**Crystals of space group Pmm2: calculated density, density of states near the Fermi level and volume per atom**

Listed below are 9 crystals of space group Pmm2 together with their density, density of states near the Fermi level and volume per atom. These values were obtained from calculations with PBE performed in Quantum ESPRESSO 7.5. The mean atomic mass given in the table was not a result of the calculations but followed directly from the chemical formula.

```
crystal	density (g/cm³)	DOS within 0.2 eV of the Fermi level (states/eV per atom)	mean atomic mass (u)	volume per atom (Å³)
AlIn3Sb3N	5.4	0.2	93.84	28.77
Ba2NbFeO6	6.2	0.2	51.94	13.81
TiNbPb2O6	8.3	0.3	65.12	13.10
InCuAg2	9.3	0.3	98.53	17.64
Nb3AlCN3	7.1	0.3	44.97	10.48
Zr2HfTiN4	8.4	0.4	58.10	11.46
In3Au3Sb2	9.3	0.5	147.36	26.37
ZrTi3Si4	4.6	0.5	43.40	15.78
Ti3WSi4	6.1	0.5	54.97	14.91
```

On the whole, the density increased with the mean atomic mass, so that crystals with a higher mean atomic mass mostly had a higher density. A comparison of AlIn3Sb3N and Nb3AlCN3 gave a contrary result: AlIn3Sb3N had a higher mean atomic mass (93.84 u, against 44.97 u for Nb3AlCN3), but its density was lower (5.4 g/cm³, against 7.1 g/cm³). Because the volume per atom of AlIn3Sb3N (28.77 Å³) exceeded that of Nb3AlCN3 (10.48 Å³), AlIn3Sb3N had the lower density in spite of its heavier atoms.